Each of the 15 films that contain silicon in the table was calculated with HSE06 in VASP 6.6.1, and the columns give the minimum direct gap, ionisation energy and electron affinity that came out. We did not relax the structures with the same method. They had been relaxed with PBE before these calculations.

```json
[
  {"crystal": "SiCO4(110)", "crystal structure": "C222_1", "film": "13.5 Å", "minimum direct gap (eV)": 5.08, "ionisation energy (eV)": 10.031, "electron affinity (eV)": 4.95},
  {"crystal": "SiO2(110)", "crystal structure": "rutile", "film": "9.0 Å", "minimum direct gap (eV)": 5.23, "ionisation energy (eV)": 9.042, "electron affinity (eV)": 3.81},
  {"crystal": "SiS2(110)", "crystal structure": "I-42d", "film": "11.4 Å", "minimum direct gap (eV)": 3.55, "ionisation energy (eV)": 7.514, "electron affinity (eV)": 3.99},
  {"crystal": "SiGeN2O(010)", "crystal structure": "Cm", "film": "4.5 Å", "minimum direct gap (eV)": 1.95, "ionisation energy (eV)": 7.114, "electron affinity (eV)": 5.24},
  {"crystal": "ZrSiN2O(010)", "crystal structure": "Cc", "film": "11.5 Å", "minimum direct gap (eV)": 3.80, "ionisation energy (eV)": 6.855, "electron affinity (eV)": 3.08},
  {"crystal": "Si2GeN4(010)", "crystal structure": "P2_1/m", "film": "7.5 Å", "minimum direct gap (eV)": 2.06, "ionisation energy (eV)": 6.650, "electron affinity (eV)": 4.59},
  {"crystal": "HfSiO4(110)", "crystal structure": "F-43m", "film": "11.7 Å", "minimum direct gap (eV)": 1.89, "ionisation energy (eV)": 6.372, "electron affinity (eV)": 4.48},
  {"crystal": "MgSiP2(010)", "crystal structure": "Pna2_1", "film": "8.1 Å", "minimum direct gap (eV)": 2.41, "ionisation energy (eV)": 6.098, "electron affinity (eV)": 3.78},
  {"crystal": "SiGe2(100)", "crystal structure": "Pmn2_1", "film": "4.0 Å, H-capped", "minimum direct gap (eV)": 2.91, "ionisation energy (eV)": 5.483, "electron affinity (eV)": 2.61},
  {"crystal": "Si3Ge(010)", "crystal structure": "P2_1/m", "film": "7.8 Å, H-capped", "minimum direct gap (eV)": 2.69, "ionisation energy (eV)": 5.270, "electron affinity (eV)": 2.91},
  {"crystal": "Si2Sn(100)", "crystal structure": "C2/m", "film": "6.2 Å, H-capped", "minimum direct gap (eV)": 1.80, "ionisation energy (eV)": 5.247, "electron affinity (eV)": 3.45},
  {"crystal": "TiSiC2(11-20)", "crystal structure": "P3m1", "film": "6.4 Å", "minimum direct gap (eV)": 1.73, "ionisation energy (eV)": 4.950, "electron affinity (eV)": 3.25},
  {"crystal": "SiGe4Sn(11-20)", "crystal structure": "P3m1", "film": "8.3 Å, H-capped", "minimum direct gap (eV)": 1.81, "ionisation energy (eV)": 4.920, "electron affinity (eV)": 3.39},
  {"crystal": "ZrSiC2(11-20)", "crystal structure": "P6_3mc", "film": "8.3 Å", "minimum direct gap (eV)": 1.77, "ionisation energy (eV)": 4.076, "electron affinity (eV)": 2.38},
  {"crystal": "SrCaAl4Si4(11-20)", "crystal structure": "–", "film": "8 Å, Sr at the surface", "minimum direct gap (eV)": 1.08, "ionisation energy (eV)": 3.688, "electron affinity (eV)": 2.92}
]
```

In the minimum direct gap column the two ends are SiO2(110) and SrCaAl4Si4(11-20): SiO2(110) has the largest minimum direct gap with 5.23 eV, and SrCaAl4Si4(11-20) the smallest minimum direct gap with 1.08 eV. The ionisation energy and the minimum direct gap broadly move together here. Where the ionisation energy is higher, the minimum direct gap is mostly larger too. Compare SiGeN2O(010) with SiGe2(100). Although SiGeN2O(010) has a higher ionisation energy (7.114 eV versus 5.483 eV), its minimum direct gap is smaller (1.95 eV versus 2.91 eV).